Below are elastic constant C11 and mean nearest-neighbour distance for 12 crystals of space group P-43m. All values come from PBE calculations run in VASP.

```
crystal	C11 (GPa)	mean nearest-neighbour distance (Å)
Ge3As4	76.44	2.5082
Sn3As4	54.36	2.6862
NbAu3Se4	61.82	2.5537
Ga4P3N	143.27	2.1852
Al4P3N	151.20	2.1379
Li3SbS4	24.24	2.4362
Ge3C5	380.96	1.7873
Hf3SiO8	385.89	1.9084
In4As3P	74.35	2.6312
In4P3N	98.59	2.3805
B4P3N	388.38	1.7958
Rb4SeS4	24.62	2.8347
```

For most crystals, the larger the mean nearest-neighbour distance, the lower the elastic constant C11. Compare In4As3P and Li3SbS4. With 2.6312 Å, the mean nearest-neighbour distance of In4As3P is larger than the 2.4362 Å of Li3SbS4, yet its elastic constant C11, 74.35 GPa, is higher than 24.24 GPa. The elastic constant C11 ranges from 24.24 GPa for Li3SbS4 to 388.38 GPa for B4P3N.